All 16 crystals of space group R3 in the table were run with GFN1-xTB in tblite 0.8.0, and the columns give elastic constant C44 and maximum zone-centre phonon frequency without LO shift.

```
crystal,C44 (GPa),"max. phonon at Γ, no LO shift (cm⁻¹)"
B6PN5,230.75,1097.99
Co3PdSi4,59.47,380.63
Ge7C5,53.33,851.51
Al8AsP7,36.37,396.63
AlGa7As6P2,36.06,387.98
ScGa3O6,34.36,590.97
AlGa7Sb2As6,30.60,330.53
Al6AsP5,30.09,386.56
In8AsP7,25.27,346.80
AlGa5As6,23.07,314.42
Ga5InAs6,21.07,239.08
Ge7Sn5,20.64,259.01
In6AsP5,18.73,340.10
In7As6P,11.96,325.61
Cu5AuCl6,8.57,254.53
Ag5AuCl6,5.21,229.87
```

B6PN5 has the highest maximum zone-centre phonon frequency without LO shift here (1097.99 cm⁻¹), and Ag5AuCl6 the lowest (229.87 cm⁻¹). In general, a higher maximum zone-centre phonon frequency without LO shift comes with a higher elastic constant C44 in this table. ScGa3O6 goes against this: its maximum zone-centre phonon frequency without LO shift is higher than that of Co3PdSi4 (590.97 cm⁻¹ against 380.63 cm⁻¹), yet its elastic constant C44 is lower, 34.36 GPa against 59.47 GPa.